**Calculated mean nearest-neighbour distance, band gap and density of crystals with the half-Heusler structure that contain germanium**

Table 1 lists the mean nearest-neighbour distance, band gap and density of 9 crystals with the half-Heusler structure that contain germanium. I calculated all values with PBEsol in the unnamed code.

| crystal | mean nearest-neighbour distance (Å) | band gap (eV) | density (g/cm³) |
|---|---|---|---|
| PdRuGe | 2.48 | 0.00 | 9.93 |
| NiGeC | 2.24 | 0.00 | 6.88 |
| YPtGe | 2.76 | 0.00 | 9.17 |
| PtSiGe | 2.54 | 0.00 | 9.76 |
| ScAuGe | 2.68 | 0.31 | 8.79 |
| HfNiGe | 2.51 | 0.61 | 10.59 |
| TiPdGe | 2.55 | 0.70 | 7.40 |
| ZrNiGe | 2.52 | 0.72 | 7.50 |
| ZrPtGe | 2.66 | 1.24 | 10.33 |

With mean nearest-neighbour distances of 2.54 Å and 2.55 Å, PtSiGe and TiPdGe are almost alike in this respect. Their band gaps, however, are distinctly different: 0.00 eV and 0.70 eV. Across this set, the band gap does not follow the mean nearest-neighbour distance in any clear way.